Young's modulus, elastic constant C12 and maximum zone-centre phonon frequency without LO shift across a set of crystals of space group Pm-3m

Each row of the table is one of 10 crystals of space group Pm-3m, and the columns give the Young's modulus, elastic constant C12 and maximum zone-centre phonon frequency without LO shift. These values were obtained by calculation with PET-OMAD-S in UPET 0.3.1.

| crystal | Young's modulus (GPa) | C12 (GPa) | max. phonon at Γ, no LO shift (cm⁻¹) |
|---|---|---|---|
| Ti4CN3 | 448.9 | 126.7 | 638.7 |
| Sc3NbN4 | 420.5 | 94.5 | 553.9 |
| Zr3HfN4 | 356.3 | 99.3 | 513.6 |
| YRh3C | 212.0 | 145.7 | 365.9 |
| Ca3BiN | 119.2 | 26.1 | 312.2 |
| Lu3ZrP4 | 118.6 | 22.8 | 298.4 |
| La3InN | 80.4 | 37.2 | 185.1 |
| Sc3AlPb | 77.8 | 1.4 | 447.9 |
| Ca3TlN | 75.5 | 35.4 | 265.1 |
| SrCa3S | 31.4 | 16.7 | 225.7 |

Of all the crystals listed, Ti4CN3 has the highest Young's modulus and SrCa3S the lowest Young's modulus, with 448.9 GPa and 31.4 GPa. As a rough rule, crystals with a higher Young's modulus also tend to have a higher maximum zone-centre phonon frequency without LO shift.

Not every pair follows this rule. Ca3BiN has a higher Young's modulus than Sc3AlPb (119.2 GPa against 77.8 GPa), yet its maximum zone-centre phonon frequency without LO shift is lower: 312.2 cm⁻¹ against 447.9 cm⁻¹. Group the crystals by whether they contain calcium. The 3 that do have a mean Young's modulus of 75.4 GPa, the others one of 244.9 GPa.